Crystals that contain indium: effective hole mass and mean nearest-neighbour distance

The table lists effective hole mass and mean nearest-neighbour distance for 13 crystals that contain indium. All values were obtained from LDA calculations in CP2K 2026.2.

| crystal | hole mass (mₑ) | mean nearest-neighbour distance (Å) |
|---|---|---|
| VInSi2O8 (I-4m2) | 2.046 | 1.69 |
| ScAl2InS6 (Cm) | 1.445 | 2.34 |
| YAl2Ga2InN6 (C2) | 1.161 | 1.96 |
| Sc3AlInN5 (R3m) | 0.608 | 2.18 |
| Sc2Al6Ga3InP12 (P1) | 0.400 | 2.36 |
| AlInTeSe (P3m1) | 0.318 | 2.62 |
| InS (P6_3/mmc) | 0.211 | 2.50 |
| AlInTeSe (Pm) | 0.188 | 2.55 |
| AlGaIn2AsP3 (Amm2) | 0.161 | 2.41 |
| Ga2In2AsP3 (Amm2) | 0.114 | 2.41 |
| In3Se2S (Cm) | 0.112 | 2.57 |
| AlIn3As2P2 (Cm) | 0.101 | 2.47 |
| In6AsP5 (C222) | 0.073 | 2.54 |

- The data show a tendency for effective hole mass to be smaller where mean nearest-neighbour distance is larger.
- For AlInTeSe (P3m1) and AlIn3As2P2, the trend is reversed: 2.62 Å against 2.47 Å in mean nearest-neighbour distance, but 0.318 mₑ against 0.101 mₑ in effective hole mass, so the effective hole mass of AlInTeSe (P3m1) is larger.
- Nearly the same mean nearest-neighbour distance (2.34 Å, 2.36 Å) does not imply similar effective hole mass, as ScAl2InS6 (1.445 mₑ) and Sc2Al6Ga3InP12 (0.400 mₑ) show.
- The largest mean nearest-neighbour distance in the table belongs to AlInTeSe (P3m1) (2.62 Å), the smallest to VInSi2O8 (1.69 Å).